Calculated with SevenNet-l3i5 in SevenNet 0.13.0, the mean nearest-neighbour distance and surface energy of 10 films with (10-11) faces are summarized in the following table.

```
crystal             crystal structure    film  mean nearest-neighbour distance (Å)  surface energy (J/m²)
CaZn2Sb2(10-11)                 P-3m1   6.9 Å                                 2.75                  0.264
CoAs2O6(10-11)                  P-31m   9.1 Å                                 1.85                  0.688
FeNi(10-11)                      R-3m   6.4 Å                                 2.42                  1.740
Ag2Pd7(10-11)                   P-31m  10.6 Å                                 2.72                  1.318
Ti3Sn(10-11)                 P6_3/mmc  10.3 Å                                 2.80                  1.404
ZnGeO3(10-11)                     R-3   4.1 Å                                 1.91                  0.639
Ti(10-11)                         hcp  19.8 Å                                 2.78                  1.069
ZrCo6Ge6(10-11)                P6/mmm   7.6 Å                                 2.41                  1.273
GeSb2Te2Se2(10-11)               R-3m   3.5 Å                                 2.73                  0.227
Ni(10-11)                        R-3m  10.5 Å                                 2.47                  2.060
```

In the present data, mean nearest-neighbour distance and surface energy vary largely independently of each other. Of all entries, Ni(10-11) has the highest surface energy (2.060 J/m²) and GeSb2Te2Se2(10-11) the lowest (0.227 J/m²).